Calculated values of the defect formation energy, outward shift of the neighbours and maximum shift of a host atom for 9 point defects in crystals that contain germanium are summarized below. The calculations used PBEsol as implemented in GPAW.

<table>
<tr><th>crystal</th><th>crystal structure</th><th>defect</th><th>defect formation energy (eV)</th><th>mean outward shift of neighbours (Å)</th><th>max. shift of a host atom (Å)</th></tr>
<tr><td>Si5Ge6Sn</td><td>Pmm2</td><td>Sn-on-Ge antisite (site 4 of 4), cell of 24 atoms</td><td>0.40</td><td>0.122</td><td>0.13</td></tr>
<tr><td>SrAlGeH</td><td>P3m1</td><td>Sr vacancy, cell of 35 atoms</td><td>4.43</td><td>-0.021</td><td>0.15</td></tr>
<tr><td>SiGe4Sn</td><td>C2</td><td>Sn vacancy, cell of 23 atoms</td><td>2.34</td><td>-0.165</td><td>0.62</td></tr>
<tr><td>Ge3SnTe4</td><td>Cm</td><td>Te vacancy (site 2 of 3), cell of 23 atoms</td><td>1.77</td><td>-0.592</td><td>3.15</td></tr>
<tr><td>W3MoSi6Ge2</td><td>Pm</td><td>Si vacancy (next to 4 Ge, 1 Mo, 1 Si and 4 W), cell of 23 atoms</td><td>2.48</td><td>-0.034</td><td>0.17</td></tr>
<tr><td>HfGe2</td><td>Cmcm</td><td>Ge-on-Hf antisite, cell of 30 atoms</td><td>4.22</td><td>0.011</td><td>0.08</td></tr>
<tr><td>Be2SiGeAs4</td><td>I-4</td><td>Si-on-Be antisite (site 2 of 2), cell of 40 atoms</td><td>2.18</td><td>0.124</td><td>0.12</td></tr>
<tr><td>SiGe2Sn</td><td>P-4m2</td><td>Sn vacancy, cell of 31 atoms</td><td>1.94</td><td>-0.428</td><td>0.58</td></tr>
<tr><td>Si3Ge3C</td><td>Cm</td><td>Si vacancy (site 6 of 6), cell of 27 atoms</td><td>1.77</td><td>-0.377</td><td>0.66</td></tr>
</table>

A larger maximum shift of a host atom is mostly accompanied by a smaller outward shift of the neighbours in this set, though not in every case. An example that departs from the trend is the Sn-on-Ge antisite in Si5Ge6Sn. Its maximum shift of a host atom of 0.13 Å lies above the 0.08 Å of the Ge-on-Hf antisite in HfGe2, yet its outward shift of the neighbours is larger: 0.122 Å against 0.011 Å. Averaged over the 4 crystals that contain tin, the maximum shift of a host atom is 1.12 Å. For the remaining crystals, the average is 0.24 Å.

Each defect is neutral, and its energy is defined for atoms exchanged with the pure elements.